Formation energy, minimum optical phonon frequency and density for a set of crystals of space group P4/mmm

Below are 11 crystals of space group P4/mmm with their formation energy, minimum optical phonon frequency and density, as calculated using MACE 0.3.16 with MACE-MPA-0.

| crystal | formation energy (eV/atom) | min. optical phonon at Γ (cm⁻¹) | density (g/cm³) |
|---|---|---|---|
| Ca2ZrPbO6 | −2.409 | −169.1 | 5.32 |
| Co3Ni | 0.009 | 146.4 | 8.94 |
| Hf2TiPb3O9 | −2.608 | −210.6 | 9.38 |
| Ba3Hf2TaO9 | −3.357 | 64.6 | 8.27 |
| ZnInPt6 | −0.344 | 57.2 | 17.62 |
| NbAl2Ru3 | −0.602 | 106.3 | 8.57 |
| SrHf3O6 | −2.899 | −240.1 | 8.57 |
| Mg2AgPt | −0.568 | 73.7 | 8.48 |
| Mg3Mn2Ni | 0.128 | 56.8 | 4.13 |
| BaNb2SnO6 | −2.446 | −36.5 | 6.32 |
| Ti2NbMoN4 | −1.171 | −72.4 | 6.98 |

There is no evident trend linking density to minimum optical phonon frequency in the data below. The highest density in the table belongs to ZnInPt6 (17.62 g/cm³), the lowest to Mg3Mn2Ni (4.13 g/cm³).

Imaginary phonon frequencies are reported in this table as negative values. A structure with one or more of them is not stable in this form.